Below are minimum direct gap, ionisation energy and electron affinity of 12 films with (11-20) faces that contain oxygen. We calculated them with GPAW 26.7.0 at the HSE06@PBE level. The crystal structures were relaxed beforehand with PBEsol.

| crystal | crystal structure | film | minimum direct gap (eV) | ionisation energy (eV) | electron affinity (eV) |
|---|---|---|---|---|---|
| BeO(11-20) | wurtzite | 6.7 Å | 7.47 | 8.6 | 1.1 |
| LiNbO3(11-20) | R-3 | 5.2 Å | 5.72 | 8.3 | 2.6 |
| Y3Al3S2O7(11-20) | – | 8 Å, S at the surface | 4.53 | 8.2 | 3.8 |
| InAgGe2O6(11-20) | R-3 | 7.8 Å | 2.60 | 7.7 | 5.2 |
| MgZn3O4(11-20) | P3m1 | 6.5 Å | 3.57 | 7.4 | 3.8 |
| GaBiO3(11-20) | R3c | 11.0 Å | 3.60 | 7.3 | 3.8 |
| Zn3CdO4(11-20) | P3m1 | 8.2 Å | 2.49 | 7.3 | 4.8 |
| ZnCdO2(11-20) | – | 8 Å, Cd at the surface | 2.11 | 7.1 | 4.9 |
| MgO(11-20) | P6_3/mmc | 8.7 Å | 4.61 | 6.6 | 2.0 |
| Mg5Zn5Se6O4(11-20) | – | 10 Å, O at the surface | 2.77 | 6.1 | 3.3 |
| LaAgO2(11-20) | R-3m | 7.6 Å | 4.04 | 5.3 | 1.4 |
| La2SO2(11-20) | P-3m1 | 6.0 Å | 3.52 | 4.7 | 1.3 |

The minimum direct gap ranges from 2.11 eV for ZnCdO2(11-20) to 7.47 eV for BeO(11-20). Crystals with a larger electron affinity mostly have a smaller minimum direct gap.

Compare Y3Al3S2O7(11-20) (electron affinity 3.8 eV, minimum direct gap 4.53 eV) with La2SO2(11-20) (electron affinity 1.3 eV, minimum direct gap 3.52 eV). Here the crystal with the larger electron affinity has the larger minimum direct gap. The comparison of LiNbO3(11-20) with LaAgO2(11-20) gives one more exception. Here LiNbO3(11-20) has the larger electron affinity of the two, at 2.6 eV compared with 1.4 eV. But LiNbO3(11-20) has a larger minimum direct gap, at 5.72 eV compared with 4.04 eV for LaAgO2(11-20). Among the entries, 4 contain zinc. Their minimum direct gap averages 2.73 eV, while the other crystals average 4.51 eV.